Calculated mean nearest-neighbour distance, formation energy and density of states near the Fermi level of crystals of four elements

Calculations with rev-vdW-DF2 in CP2K provided the mean nearest-neighbour distance, formation energy and density of states near the Fermi level of 12 crystals of four elements, which are listed in the table below.

```
crystal     structure  mean nearest-neighbour distance (Å)  formation energy (eV/atom)  DOS within 0.2 eV of the Fermi level (states/eV per atom)
Rb2ScTlCl6     P4/mmm                                 2.80                      −1.878                                                        0.2
ZrPtAs2Br2         Pm                                 2.64                      −0.736                                                        0.3
MoSnSe2S2         R3m                                 2.58                      −0.340                                                        0.3
HfWCN            P3m1                                 2.19                      −0.893                                                        0.3
TaWTeS3          P3m1                                 2.51                      −0.847                                                        0.4
NbSnSe2S2          Cm                                 2.57                      −0.539                                                        0.5
TaSnSe2S2        P3m1                                 2.61                      −0.530                                                        0.5
V2WMo2C5         R-3m                                 2.13                      −0.163                                                        0.5
NbWSe2S2           Cm                                 2.48                      −0.905                                                        0.5
NbWTe2S2           Cm                                 2.55                      −0.609                                                        0.7
Sc2GeTe3Se        R3m                                 2.77                      −0.448                                                        1.0
WMoAs2I2        P-6m2                                 2.71                       0.272                                                        1.1
```

No clear trend connects the mean nearest-neighbour distance with the formation energy among these crystals. Of all entries, Rb2ScTlCl6 shows the largest mean nearest-neighbour distance and V2WMo2C5 the smallest, with values of 2.80 Å and 2.13 Å.